Below are the surface energy and mean nearest-neighbour distance of 11 films that contain selenium. All values were calculated with PET-OMat-S using UPET.

| crystal | crystal structure | film | surface energy (J/m²) | mean nearest-neighbour distance (Å) |
|---|---|---|---|---|
| HgCdSe2(11-20) | P3m1 | 8.8 Å | 0.156 | 2.639 |
| ZnSe2(110) | Pa-3 | 4.5 Å | 0.178 | 2.424 |
| ZnCdSe2(11-20) | P3m1 | 4.1 Å | 0.183 | 2.460 |
| Cu2GeSe3(100) | Imm2 | 4.0 Å | 0.255 | 2.349 |
| Zn2SeS(11-20) | P3m1 | 7.8 Å | 0.279 | 2.337 |
| Ag4TeSe5(110) | I4/m | 18.5 Å | 0.294 | 2.711 |
| NiSe(10-10) | NiAs type | 12.6 Å | 0.453 | 2.465 |
| Cu3SbSe4(100) | I-42m | 5.6 Å | 0.477 | 2.383 |
| MgCdSe2(110) | Pmn2_1 | 7.6 Å | 0.644 | 2.500 |
| Ca3SeS2(11-20) | P-6m2 | 6.0 Å | 0.768 | 2.722 |
| Ta2SeC(010) | Imm2 | 6.4 Å | 1.178 | 2.234 |

Mean nearest-neighbour distance shows no clear dependence on surface energy here. The highest surface energy in the table belongs to Ta2SeC(010) (1.178 J/m²), the lowest to HgCdSe2(11-20) (0.156 J/m²). The 3 crystals that contain zinc have a mean surface energy of 0.213 J/m², the others one of 0.528 J/m².